# The work function, mean nearest-neighbour distance and density of states near the Fermi level of films with (110) faces

This table covers 9 films with (110) faces. Their work function, mean nearest-neighbour distance and density of states near the Fermi level were obtained from calculations with PBEsol in SIESTA 5.4.2.

```
crystal,crystal structure,film,work function (eV),mean nearest-neighbour distance (Å),DOS within 0.2 eV of the Fermi level (states/eV per atom)
ZrTiN2(110),P4/mmm,8.9 Å,2.16,2.118,0.5
LiTiO2(110),P4/mmm,10.5 Å,2.35,1.973,0.3
Ni(110),–,"7 Å, Ni at the surface",4.34,2.361,1.8
TiVCN(110),P4/mmm,10.4 Å,3.64,2.024,0.6
Lu2ScAg3(110),–,"7 Å, Lu at the surface",3.05,2.879,0.9
V(110),bcc,12.7 Å,4.49,2.504,1.6
AgSe(110),zinc blende,8.3 Å,5.88,2.561,1.2
HfCo(110),–,"9 Å, Hf at the surface",3.63,2.569,0.7
MgPd(110),CsCl type,9.0 Å,3.80,2.687,0.4
```

The work function ranges from 2.16 eV for ZrTiN2(110) to 5.88 eV for AgSe(110). On the whole, the density of states near the Fermi level increases with the work function, though the trend admits exceptions. MgPd(110) has a larger work function than Lu2ScAg3(110) (3.80 eV against 3.05 eV), yet its density of states near the Fermi level is lower, at 0.4 states/eV per atom against 0.9 states/eV per atom. AgSe(110) is a further exception when compared with Ni(110). Its work function is larger, 5.88 eV versus 4.34 eV, but its density of states near the Fermi level is lower, 1.2 states/eV per atom versus 1.8 states/eV per atom.